## Effective hole mass, effective electron mass and band gap of crystals that contain oxygen

For 6 crystals that contain oxygen, the effective hole mass, effective electron mass and band gap given here were calculated with revPBE, using ABINIT 10.8.3. The crystal structures had been relaxed with PBEsol before these calculations were performed.

| crystal | structure | hole mass (mₑ) | electron mass (mₑ) | band gap (eV) |
|---|---|---|---|---|
| TiO2 | fluorite | 0.59 | 0.738 | 1.218 |
| ZrO2 | fluorite | 0.72 | 0.807 | 3.463 |
| HfO2 | fluorite | 0.73 | 0.846 | 4.020 |
| TaAgO3 | cubic perovskite | 1.64 | 0.340 | 1.862 |
| ZrSiGeSnO8 | Pm | 1.76 | 0.374 | 1.940 |
| NaO3F | P2_13 | 5.53 | 4.803 | 2.722 |

Among the crystals listed, NaO3F has the largest effective electron mass, at 4.803 mₑ, and TaAgO3 the smallest, at 0.340 mₑ. A tendency can be seen for the effective electron mass to be larger in those crystals whose band gap is larger. ZrO2 and NaO3F illustrate that the relation is not strict: ZrO2 has the larger band gap of the two (3.463 eV against 2.722 eV), yet the smaller effective electron mass (0.807 mₑ against 4.803 mₑ).